What follows is a table of transverse speed of sound and band gap for 8 crystals of three elements, computed with PBE+D3 in SIESTA.

<table>
<tr><th>crystal</th><th>structure</th><th>transverse speed of sound (km/s)</th><th>band gap (eV)</th></tr>
<tr><td>Ga4AsP3</td><td>P-43m</td><td>3.39</td><td>1.3</td></tr>
<tr><td>Cd2SeS</td><td>R3m</td><td>1.69</td><td>0.8</td></tr>
<tr><td>Cd2HgTe3</td><td>P3m1</td><td>1.30</td><td>0.2</td></tr>
<tr><td>CdSnO3</td><td>R32</td><td>2.68</td><td>0.2</td></tr>
<tr><td>Ga2CdS4</td><td>I-4</td><td>2.35</td><td>2.3</td></tr>
<tr><td>ZnSnAs2</td><td>I-42d</td><td>2.44</td><td>0.0</td></tr>
<tr><td>LiGaTe2</td><td>I-42d</td><td>1.84</td><td>1.7</td></tr>
<tr><td>GaInP2</td><td>P-4m2</td><td>2.97</td><td>0.9</td></tr>
</table>

Ga2CdS4 has the largest band gap in the table, at 2.3 eV. The smallest band gap belongs to ZnSnAs2, at 0.0 eV. Knowing the band gap of a crystal here tells you little about its transverse speed of sound.

Keep in mind that PBE+D3 tends to give band gaps smaller than the measured values.